**Calculated maximum shift of a host atom and outward shift of the neighbours for oxygen vacancies**

Below you'll find 11 oxygen vacancies with their maximum shift of a host atom and outward shift of the neighbours. These are calculated values. The method was PET-MAD-S 1.6, run in UPET 0.3.1.

```
crystal    crystal structure                                               defect  max. shift of a host atom (Å)  mean outward shift of neighbours (Å)
SiO2                      C2            O vacancy (site 3 of 8), cell of 23 atoms                           0.35                                 -0.24
Sc2AlGaO6                 R3            O vacancy (site 1 of 2), cell of 39 atoms                           0.65                                 -0.07
CsW3O9                P6/mmm            O vacancy (4-fold site), cell of 25 atoms                           0.83                                  0.49
Li3VO4                Pmn2_1            O vacancy (site 3 of 3), cell of 31 atoms                           0.25                                  0.13
Sc2GaInO6                 R3            O vacancy (site 1 of 2), cell of 39 atoms                           0.61                                 -0.06
RuO2                  rutile                          O vacancy, cell of 23 atoms                           0.07                                 -0.07
CaZnO2                  P3m1            O vacancy (site 1 of 6), cell of 35 atoms                           0.05                                  0.01
HfNbW2O8                P2/m   O vacancy (next to 2 Nb and 1 W), cell of 23 atoms                           0.73                                 -0.39
AlInCu2O4              P-3m1  O vacancy (next to 3 Al and 1 Cu), cell of 31 atoms                           0.46                                 -0.11
ReBiO4                  Cmcm            O vacancy (site 1 of 3), cell of 23 atoms                           0.31                                 -0.07
SrW2O6                  C2/m            O vacancy (site 1 of 2), cell of 26 atoms                           0.42                                 -0.07
```

The O vacancy in CsW3O9 has the largest outward shift of the neighbours in the table, at 0.49 Å. The O vacancy in HfNbW2O8 has the smallest, at -0.39 Å. Knowing the outward shift of the neighbours of a crystal here tells you little about its maximum shift of a host atom.